Table of density and minimum direct gap for crystals that contain calcium

Table lists 9 crystals that contain calcium with density and minimum direct gap, calculated with r2SCAN in the unnamed code.

| crystal | structure | density (g/cm³) | minimum direct gap (eV) |
|---|---|---|---|
| BaCaHf2O6 | Fm-3m | 7.42 | 4.24 |
| CaSnO3 | cubic perovskite | 5.30 | 3.62 |
| Ca3PbF8 | P4/mmm | 4.63 | 5.03 |
| SrCaTe2 | P4/mmm | 4.51 | 2.07 |
| Ca2SnO4 | P2_1/c | 4.11 | 3.25 |
| SrCaSb | I4/mmm | 3.99 | 0.39 |
| CaHfF6 | Fm-3m | 3.59 | 8.25 |
| Ca3Zn2CdSe3S3 | P31m | 3.46 | 2.05 |
| CaS | rock salt | 2.59 | 3.63 |

In this set, minimum direct gap does not follow density in any clear way. Of all entries, BaCaHf2O6 has the highest density and CaS the lowest (7.42 g/cm³ and 2.59 g/cm³). The 3 crystals that contain oxygen average 5.61 g/cm³ in density. The others average 3.79 g/cm³.